Calculated electron affinity, surface energy and ionisation energy of films with (001) faces

Values of electron affinity, surface energy and ionisation energy are given for 8 films with (001) faces. All were calculated with PBE in the unnamed plane-wave code.

| crystal | crystal structure | film | electron affinity (eV) | surface energy (J/m²) | ionisation energy (eV) |
|---|---|---|---|---|---|
| CO2(001) | P4_12_12 | 16.9 Å | 3.5 | -0.733 | 9.16 |
| BiSeCl(001) | Pnma | 11.7 Å | 4.4 | 0.073 | 6.05 |
| BaF2(001) | Pnma | 4.0 Å | 1.4 | 0.293 | 7.69 |
| GeO2(001) | C2/m | 19.2 Å | 5.9 | 0.332 | 7.38 |
| TiO2(001) | P2_1/c | 7.5 Å | 4.8 | 0.503 | 7.63 |
| MnMoO4(001) | P2/c | 7.5 Å | 5.0 | 0.764 | 5.46 |
| ScAl2InO6(001) | P2_1/c | 10.3 Å | 5.1 | 0.950 | 6.91 |
| SiGeO4(001) | P2_1 | 14.3 Å | 5.3 | 1.406 | 8.08 |

A larger electron affinity mostly goes with a higher surface energy in this set. An exception is GeO2(001): its electron affinity is larger than that of MnMoO4(001) (5.9 eV against 5.0 eV), but its surface energy is lower (0.332 J/m² against 0.764 J/m²). Of all entries, SiGeO4(001) has the highest surface energy, 1.406 J/m², and CO2(001) the lowest surface energy, -0.733 J/m².